For 14 carbon-doped crystals that contain boron, the following table gives the density of states near the Fermi level and substitution energy as calculated with PBEsol in VASP 6.6.1.

```
crystal     crystal structure                                                              defect  DOS within 0.4 eV of the Fermi level (states/eV per atom)  substitution energy (eV)
Mn2B                   I4/mcm                                           C-doped, cell of 24 atoms                                                        1.0                     1.554
InB2AsP2                I-4m2                                           C-doped, cell of 30 atoms                                                        0.1                     1.369
BaIr2B2                I4/mmm                                           C-doped, cell of 25 atoms                                                        0.3                     1.655
Mo5SiB2                I4/mcm                                           C-doped, cell of 32 atoms                                                        0.6                     1.519
Ni2B                   I4/mcm                                           C-doped, cell of 24 atoms                                                        0.6                     2.188
V5SiB2                 I4/mcm                                           C-doped, cell of 32 atoms                                                        0.4                     0.337
LaB6                    Pm-3m                                           C-doped, cell of 28 atoms                                                        0.1                     1.349
InBSbN                    R3m                                           C-doped, cell of 28 atoms                                                        0.1                     1.368
NbB                      Cmcm                                           C-doped, cell of 28 atoms                                                        0.3                     1.508
WB4                      Immm  C-doped, +1.5% biaxial strain in the (001) plane, cell of 40 atoms                                                        0.1                     2.033
Rh6Sn5B2                P-62m                                           C-doped, cell of 26 atoms                                                        0.3                     1.645
Li3Zr2Ir3B                R3m                                           C-doped, cell of 36 atoms                                                        0.5                     0.909
CrB                      Cmcm                                           C-doped, cell of 24 atoms                                                        0.7                     1.438
HfB2                   P6/mmm                                           C-doped, cell of 24 atoms                                                        0.1                     2.094
```

C-doped Ni2B has the highest substitution energy in the table, 2.188 eV, and C-doped V5SiB2 has the lowest, 0.337 eV. The table shows no clear relation between the density of states near the Fermi level and the substitution energy. Only neutral defects appear, and the reference for exchanged atoms is the pure elements.